Computed values of minimum direct gap and effective electron mass for crystals that contain aluminium

We start with 13 crystals that contain aluminium. Their minimum direct gap and effective electron mass were calculated with GLLB-SC in GPAW, and the table shows the results. Keep in mind that a different method, r2SCAN, was used to relax the crystal structures before these calculations were done. The mean atomic mass, by contrast, is not a result of the calculations. It can be found from the formula.

```
crystal           minimum direct gap (eV)  mean atomic mass (u)  electron mass (mₑ)
AlB2N3 (Cmc2_1)                      7.21                    15                0.88
AlBN2 (Pca2_1)                       7.59                    16                0.57
Na3AlP2 (Ibam)                       3.63                    26                0.55
Y2Al3BN6 (Cm)                        4.22                    29                0.49
YAl3O6 (R3)                          8.60                    27                0.46
AlGaS3 (Cc)                          4.06                    39                0.40
Al2BN3 (P6_3mc)                      6.70                    18                0.37
GaAlP2 (R3m)                         3.00                    40                0.33
Al2InN3 (Cmc2_1)                     3.82                    35                0.29
Al2CdSe4 (I-4)                       3.63                    69                0.22
AlInHgTe2S2 (C2)                     1.58                    95                0.18
AlGa3As3P (Cm)                       1.72                    61                0.10
GaAlSb2 (R3m)                        0.65                    85                0.05
```

As a rule, though not without exceptions, the crystals whose mean atomic mass is higher have a smaller effective electron mass. Look at Y2Al3BN6 and Al2BN3 to see that the rule is not strict: Y2Al3BN6 has a higher mean atomic mass (29 u against 18 u), but a larger effective electron mass (0.49 mₑ against 0.37 mₑ).

Taking the mean effective electron mass of the 4 crystals that contain boron gives 0.58 mₑ, and the same mean for all the others gives 0.29 mₑ. The effective electron mass ranges from 0.05 mₑ for GaAlSb2 up to 0.88 mₑ for AlB2N3.